Maximum zone-centre phonon frequency without LO shift, shear modulus and elastic constant C13 results for crystals that contain copper

Calculations with HSE06 in the unnamed plane-wave code were carried out for 8 crystals that contain copper. The table lists the resulting maximum zone-centre phonon frequency without LO shift, shear modulus and elastic constant C13.

| crystal | structure | max. phonon at Γ, no LO shift (cm⁻¹) | shear modulus (GPa) | C13 (GPa) |
|---|---|---|---|---|
| Zr3Al3Cu2Pd | P-62m | 339.0 | 73.74 | 104 |
| TiAl5Cu | P4/mmm | 344.2 | 46.51 | 89 |
| TaCu2 | P6/mmm | 242.4 | 85.92 | 86 |
| Zr3Al3Cu2Rh | P-62m | 356.6 | 68.38 | 108 |
| TiCu2 | P6/mmm | 231.2 | 60.60 | 70 |
| CuAg | WC type | 183.7 | 32.70 | 65 |
| SrCuPdGe2 | I-4m2 | 199.5 | 37.17 | 64 |
| SrCuAgGe2 | I-4m2 | 214.7 | 39.47 | 52 |

The upper end of the shear modulus range was 85.92 GPa, for TaCu2. The lower end was 32.70 GPa, for CuAg. A higher maximum zone-centre phonon frequency without LO shift mostly went together with a higher shear modulus. Against the tendency, TiAl5Cu shows a higher maximum zone-centre phonon frequency without LO shift than TaCu2 (344.2 cm⁻¹ vs. 242.4 cm⁻¹), while its shear modulus is lower (46.51 GPa vs. 85.92 GPa). Similar maximum zone-centre phonon frequency without LO shift did not mean similar shear modulus here: Zr3Al3Cu2Pd and TiAl5Cu had 339.0 cm⁻¹ and 344.2 cm⁻¹, but 73.74 GPa and 46.51 GPa.